# Worked example: elastic constant C13, transverse speed of sound and mean nearest-neighbour distance of crystals of space group P3m1

The table below lists the elastic constant C13, transverse speed of sound and mean nearest-neighbour distance of 13 crystals of space group P3m1, all calculated with PET-OMAD-S in UPET 0.3.1.

\begin{tabular}{lrrr}
\hline
crystal & C13 (GPa) & transverse speed of sound (km/s) & mean nearest-neighbour distance (Å) \\
\hline
AlGa2N3 & 86.7 & 4.470 & 1.919 \\
ScAl2GaN4 & 112.3 & 4.351 & 1.930 \\
InAlN2 & 94.3 & 3.598 & 1.980 \\
HfV2SiC4 & 112.5 & 3.412 & 1.944 \\
Al2InP2N & 54.2 & 3.395 & 2.167 \\
ScGa3In2N6 & 96.2 & 3.318 & 1.992 \\
Be5CdSe6 & 34.5 & 2.866 & 2.250 \\
Si5Ge4Sn3 & 34.0 & 2.650 & 2.457 \\
YInN2 & 99.2 & 2.439 & 2.186 \\
Y3AlN4 & 112.0 & 2.334 & 2.121 \\
Zn2CdSe3 & 37.0 & 2.021 & 2.468 \\
ZnCd2Se3 & 37.2 & 1.806 & 2.536 \\
LuCuS2 & 56.6 & 1.714 & 2.362 \\
\hline
\end{tabular}

The transverse speed of sound and the mean nearest-neighbour distance tend to move in opposite directions in this table, although not without exception. Not every pair follows this. The mean nearest-neighbour distance of Be5CdSe6 (2.250 Å) is larger than that of Y3AlN4 (2.121 Å), even though Be5CdSe6 has a higher transverse speed of sound, 2.866 km/s against 2.334 km/s. The largest mean nearest-neighbour distance in this table is that of ZnCd2Se3, 2.536 Å, while the smallest is that of AlGa2N3, 1.919 Å.